## Table of maximum zone-centre phonon frequency without LO shift, lattice parameter a and density for crystals of space group F-43m

The data cover 6 crystals of space group F-43m. Their maximum zone-centre phonon frequency without LO shift, lattice parameter a and density were computed in SIESTA 5.4.2 at the PW91 level. Whether all of these crystals can be produced is not settled by these calculations. Some are known only as computed structures.

```
crystal    max. phonon at Γ, no LO shift (cm⁻¹)  a (Å)  density (g/cm³)
CsClO4                                    995.6   7.94            3.083
Li2InNi                                   417.7   6.22            5.182
MgZnIn4O8                                 567.5   9.09            5.979
LuZnAlPd                                  217.4   6.53            8.928
ScZnAlPd                                  260.0   6.38            6.223
Li2InPd                                   378.6   6.44            5.860
```

The largest value of the maximum zone-centre phonon frequency without LO shift is 995.6 cm⁻¹, for CsClO4. The smallest is 217.4 cm⁻¹, for LuZnAlPd. As a rule, a higher maximum zone-centre phonon frequency without LO shift comes with a lower density. The trend is clear but not strict. Against the trend, the density of MgZnIn4O8 is higher than that of Li2InNi, at 5.979 g/cm³ against 5.182 g/cm³. This holds although the maximum zone-centre phonon frequency without LO shift of MgZnIn4O8 is higher, at 567.5 cm⁻¹ against 417.7 cm⁻¹.